The table below lists the formation energy and mean nearest-neighbour distance of 10 crystals that contain oxygen, calculated at the SevenNet-l3i5 level with SevenNet.

| crystal | structure | formation energy (eV/atom) | mean nearest-neighbour distance (Å) |
|---|---|---|---|
| Zr2HfTiO8 | P-4m2 | -3.218 | 2.04 |
| AlInAg2O4 | P-1 | -1.468 | 2.03 |
| ZrHfO4 | I4_1/a | -3.403 | 2.06 |
| In2CuO4 | I4/mmm | -1.065 | 2.08 |
| Mg2GaIn3O8 | R-3m | -1.919 | 2.07 |
| Li2TaNbO6 | Fm-3m | -2.441 | 2.15 |
| MgZn3O4 | Cm | -1.741 | 2.00 |
| BaSrRu2O6 | Imm2 | -1.723 | 2.14 |
| LiTi2BiO6 | R3 | -2.436 | 1.95 |
| Sr3NbAlO7 | I4mm | -2.865 | 2.10 |

- In2CuO4 shows the highest formation energy in the table, at -1.065 eV/atom, whilst ZrHfO4 shows the lowest, at -3.403 eV/atom.
- Comparing formation energy with mean nearest-neighbour distance across the table shows no obvious pattern.
- For the 3 entries that contain indium, the mean formation energy is -1.484 eV/atom. The remaining entries have a mean of -2.547 eV/atom.